Volume per atom and formation energy of crystals that contain aluminium

Below are the volume per atom and formation energy of 15 crystals that contain aluminium. All values were calculated with PET-MAD-S 1.6+D3(BJ) using UPET 0.3.1.

```
crystal              volume per atom (Å³)  formation energy (eV/atom)
Sc4AlGaN6 (Pmmm)                   10.427                     −1.7793
Sc2AlGaIn2N6 (Pmm2)                10.803                     −0.9851
InAlN2 (Pna2_1)                    12.593                     −0.9170
AlGa2B3N6 (Amm2)                   11.790                     −0.6668
AlGaIn2N4 (Cm)                     12.952                     −0.6190
Al3GaAs2P2 (Fmm2)                  21.335                     −0.6054
Al4GaAs5 (Cm)                      22.553                     −0.5658
Al2AsPSe4S4 (P-4)                  26.287                     −0.5541
Al4SbAs2P (Amm2)                   23.502                     −0.4869
Al4SbAs3 (Amm2)                    24.145                     −0.4710
AlGaIn2P4 (Pmm2)                   22.591                     −0.4679
AlGa3In2As6 (C2)                   24.194                     −0.4301
AlCdAgHgTe4 (I-4)                  32.361                     −0.3860
Al3GaBiAs3 (R3m)                   24.630                     −0.3500
AlGa3In4Sb8 (I-4m2)                31.428                     −0.1935
```

The formation energy ranges from −1.7793 eV/atom for Sc4AlGaN6 up to −0.1935 eV/atom for AlGa3In4Sb8. As a rough rule here, the larger the volume per atom, the higher the formation energy. Al2AsPSe4S4 and AlGaIn2P4 go against this. The volume per atom of Al2AsPSe4S4 is larger (26.287 Å³ versus 22.591 Å³), but its formation energy, −0.5541 eV/atom, is lower than the −0.4679 eV/atom of AlGaIn2P4. The mean formation energy is −0.9934 eV/atom among the 5 crystals that contain nitrogen and −0.4511 eV/atom among those that don't.